The table below gives the volume per atom and density of 8 crystals of two elements, as calculated with r2SCAN in VASP 6.6.1. It should be understood that the mean atomic mass follows from the formula and is not a calculated result.

| crystal | volume per atom (Å³) | density (g/cm³) | mean atomic mass (u) |
|---|---|---|---|
| Te2Br (antifluorite) | 32.9 | 5.6 | 111.70 |
| SiSn2 (P3m1) | 29.9 | 4.9 | 88.50 |
| PbS (Cmc2_1) | 27.7 | 7.2 | 119.63 |
| InP (NiAs type) | 21.1 | 5.7 | 72.90 |
| GaAs (NiAs type) | 19.1 | 6.3 | 72.32 |
| AgRh (WC type) | 15.4 | 11.3 | 105.39 |
| Al2Ru (Fddd) | 13.7 | 6.2 | 51.68 |
| CeO2 (Imm2) | 13.4 | 7.1 | 57.37 |

The largest volume per atom in the table belongs to Te2Br (32.9 Å³). The smallest is that of CeO2 (13.4 Å³). As a rule, the mean atomic mass and the volume per atom rise together in this table, although individual crystals may depart from this. The tendency does not hold for AgRh and InP. With a mean atomic mass of 105.39 u, AgRh lies above InP at 72.90 u, yet the volume per atom of AgRh is smaller, with 15.4 Å³ against 21.1 Å³.